Calculated minimum optical phonon frequency, maximum zone-centre phonon frequency without LO shift and density are given for 13 crystals that contain silicon. The calculations were done with PBEsol in VASP 6.6.1.

```json
[
  {"crystal": "Si7C", "structure": "Amm2", "min. optical phonon at Γ (cm⁻¹)": 83.6, "max. phonon at Γ, no LO shift (cm⁻¹)": 626, "density (g/cm³)": 2.502},
  {"crystal": "SnSiO4", "structure": "P-6m2", "min. optical phonon at Γ (cm⁻¹)": -116.6, "max. phonon at Γ, no LO shift (cm⁻¹)": 1179, "density (g/cm³)": 2.602},
  {"crystal": "Si3N4", "structure": "I-43d", "min. optical phonon at Γ (cm⁻¹)": 273.1, "max. phonon at Γ, no LO shift (cm⁻¹)": 921, "density (g/cm³)": 3.462},
  {"crystal": "Mg4TiSiO8", "structure": "F-43m", "min. optical phonon at Γ (cm⁻¹)": 185.4, "max. phonon at Γ, no LO shift (cm⁻¹)": 803, "density (g/cm³)": 3.580},
  {"crystal": "SiO2", "structure": "P4_2/mnm", "min. optical phonon at Γ (cm⁻¹)": 216.7, "max. phonon at Γ, no LO shift (cm⁻¹)": 926, "density (g/cm³)": 4.228},
  {"crystal": "SiO2", "structure": "Pa-3", "min. optical phonon at Γ (cm⁻¹)": 321.5, "max. phonon at Γ, no LO shift (cm⁻¹)": 807, "density (g/cm³)": 4.514},
  {"crystal": "CoSi2", "structure": "P4/mmm", "min. optical phonon at Γ (cm⁻¹)": 212.9, "max. phonon at Γ, no LO shift (cm⁻¹)": 520, "density (g/cm³)": 5.174},
  {"crystal": "SiGe3C4", "structure": "P-43m", "min. optical phonon at Γ (cm⁻¹)": 211.9, "max. phonon at Γ, no LO shift (cm⁻¹)": 776, "density (g/cm³)": 5.316},
  {"crystal": "SiSb2", "structure": "Pa-3", "min. optical phonon at Γ (cm⁻¹)": 55.5, "max. phonon at Γ, no LO shift (cm⁻¹)": 256, "density (g/cm³)": 6.177},
  {"crystal": "NbCrSi", "structure": "P3m1", "min. optical phonon at Γ (cm⁻¹)": 69.0, "max. phonon at Γ, no LO shift (cm⁻¹)": 393, "density (g/cm³)": 6.539},
  {"crystal": "CoNiRu2Si4", "structure": "Cmmm", "min. optical phonon at Γ (cm⁻¹)": 89.2, "max. phonon at Γ, no LO shift (cm⁻¹)": 366, "density (g/cm³)": 7.678},
  {"crystal": "NiPdSiGe", "structure": "Pmn2_1", "min. optical phonon at Γ (cm⁻¹)": 100.4, "max. phonon at Γ, no LO shift (cm⁻¹)": 347, "density (g/cm³)": 7.943},
  {"crystal": "Cd7Si", "structure": "P4/mmm", "min. optical phonon at Γ (cm⁻¹)": 28.4, "max. phonon at Γ, no LO shift (cm⁻¹)": 145, "density (g/cm³)": 8.236}
]
```

In most cases, a higher density goes with a lower maximum zone-centre phonon frequency without LO shift. Exceptions may occur. One exception is SiO2 (P4_2/mnm) compared with Si7C: SiO2 (P4_2/mnm) has the higher density of the two (4.228 g/cm³ against 2.502 g/cm³), yet its maximum zone-centre phonon frequency without LO shift is higher (926 cm⁻¹ against 626 cm⁻¹). A further exception is given by CoNiRu2Si4 and SiSb2. The density of CoNiRu2Si4 is higher, 7.678 g/cm³ compared with 6.177 g/cm³. Its maximum zone-centre phonon frequency without LO shift, however, is higher: 366 cm⁻¹ for CoNiRu2Si4, 256 cm⁻¹ for SiSb2. Of these crystals, 4 contain oxygen. Their mean density is 3.731 g/cm³. For the others, it is 5.892 g/cm³. The density ranges from 2.502 g/cm³ for Si7C to 8.236 g/cm³ for Cd7Si. In the table, imaginary phonon frequencies are given as negative numbers. A negative entry indicates that the structure is not stable in this form.